## Summary of band gaps for crystals of three elements

The following table gives the band gaps of 10 crystals of three elements, as calculated in ABINIT 10.8.3 with RPBE. All calculations used structures that had been relaxed beforehand with PBE. The mean atomic mass is taken from the formula of each crystal and was not calculated.

```json
[
  {"crystal": "Cs2IBr (P4/mmm)", "band gap (eV)": 3.9, "mean atomic mass (u)": 118.2},
  {"crystal": "W5MoN6 (P-6m2)", "band gap (eV)": 0.0, "mean atomic mass (u)": 91.6},
  {"crystal": "HfRuN2 (P-6m2)", "band gap (eV)": 0.0, "mean atomic mass (u)": 76.9},
  {"crystal": "TaGaC2 (P6_3mc)", "band gap (eV)": 0.6, "mean atomic mass (u)": 68.7},
  {"crystal": "GaBiO3 (R3c)", "band gap (eV)": 3.1, "mean atomic mass (u)": 65.3},
  {"crystal": "Ga2AsP (P-4m2)", "band gap (eV)": 0.9, "mean atomic mass (u)": 61.3},
  {"crystal": "PbTiO3 (cubic perovskite)", "band gap (eV)": 1.7, "mean atomic mass (u)": 60.6},
  {"crystal": "HfSiO4 (Cmmm)", "band gap (eV)": 1.9, "mean atomic mass (u)": 45.1},
  {"crystal": "ZnGeN2 (P3m1)", "band gap (eV)": 0.0, "mean atomic mass (u)": 41.5},
  {"crystal": "SiGeO4 (Cmmm)", "band gap (eV)": 2.8, "mean atomic mass (u)": 27.5}
]
```

The 3 crystals that contain nitrogen have a mean band gap of 0.0 eV. For the others, the mean is 2.1 eV. There is no clear connection between the mean atomic mass and the band gap of these crystals.